Summary of formation energy, density and mean nearest-neighbour distance across crystals of space group R-3m

The table below gives the formation energy, density and mean nearest-neighbour distance of 16 crystals of space group R-3m, all calculated with PBEsol in VASP.

| crystal | formation energy (eV/atom) | density (g/cm³) | mean nearest-neighbour distance (Å) |
|---|---|---|---|
| Sn5Se4S | -0.4472 | 6.06 | 2.9463 |
| TaW3 | 0.4492 | 18.38 | 2.7703 |
| Ti3W | 0.0307 | 8.56 | 2.7403 |
| Nb7Ni6 | -0.2355 | 9.13 | 2.5391 |
| AlCo | -0.2483 | 5.97 | 2.4653 |
| Cu4AgRh | 0.5870 | 8.41 | 2.4650 |
| RbKPt2O3 | -0.2969 | 4.38 | 2.2943 |
| MgS2 | -0.8808 | 2.42 | 2.2515 |
| SrCeH6 | -0.5005 | 4.89 | 2.1199 |
| AlGa4N5 | -0.4223 | 6.79 | 2.0875 |
| K2Ni3SbO8 | -1.0246 | 4.76 | 2.0536 |
| ZrGe5N8 | -0.2706 | 6.31 | 1.9443 |
| YCuO2 | -2.4498 | 5.08 | 1.9217 |
| PbC | 0.9974 | 8.73 | 1.8945 |
| Co4Cu3PtO8 | -0.9300 | 7.97 | 1.8812 |
| Ba3P2O8 | -2.9787 | 5.26 | 1.8122 |

- The table suggests that the formation energy tends to be higher in crystals whose density is higher, at least as a rule.
- Co4Cu3PtO8 has a higher density than RbKPt2O3 (7.97 g/cm³ against 4.38 g/cm³), but its formation energy, -0.9300 eV/atom, is lower than that of RbKPt2O3, -0.2969 eV/atom.
- Likewise, Ba3P2O8 has a density of 5.26 g/cm³ and MgS2 one of 2.42 g/cm³, so the density of Ba3P2O8 is higher. Even so, the formation energy of Ba3P2O8 (-2.9787 eV/atom) is lower than that of MgS2 (-0.8808 eV/atom).

These results don't show whether each crystal can be made, and a few of them have only ever existed on paper.